I calculated the maximum atomic spin moment and formation energy of 14 crystals that contain rhenium with PBEsol, using GPAW, and the values are collected in the table below. I added the mean atomic mass for comparison, but it comes straight from the formula rather than from the calculations.

```
crystal             mean atomic mass (u)  max. spin moment of an atom (μB)  formation energy (eV/atom)
CaReF6 (R-3m)                         43                             2.334                      −2.631
SrReF6 (R-3m)                         48                             2.337                      −2.725
ReSnO5 (Amm2)                         55                             0.308                      −1.477
SrReTeO6 (P312)                       55                             0.797                      −1.789
MnAl2ReSi2 (P-4m2)                    59                             2.218                      −0.231
MnReS4 (P2/m)                         62                             0.907                      −0.578
Ba2ReGeO6 (P-3m1)                     63                             1.877                      −2.042
Cd2Re2O7 (Fd-3m)                      64                             0.333                      −1.386
MnAl2ReGe2 (P-4m2)                    73                             2.446                      −0.112
Co2ReSi (Heusler)                     83                             1.004                       0.043
MnAl2ReSn2 (P-4m2)                    89                             2.563                      −0.025
MnReGe2 (P2_1)                        97                             1.818                      −0.058
Ru2ReSi (Heusler)                    104                             0.389                       0.130
MnReSb8 (P1)                         122                             1.665                       0.144
```

- Of all the crystals here, MnReSb8 has the highest formation energy, 0.144 eV/atom, and SrReF6 the lowest formation energy, −2.725 eV/atom.
- As far as I can see, mean atomic mass and formation energy tend to rise together here.
- Compare Ba2ReGeO6 with ReSnO5. The mean atomic mass of Ba2ReGeO6 is 63 u, that of ReSnO5 55 u, but the formation energy of Ba2ReGeO6, −2.042 eV/atom, is lower than that of ReSnO5, −1.477 eV/atom.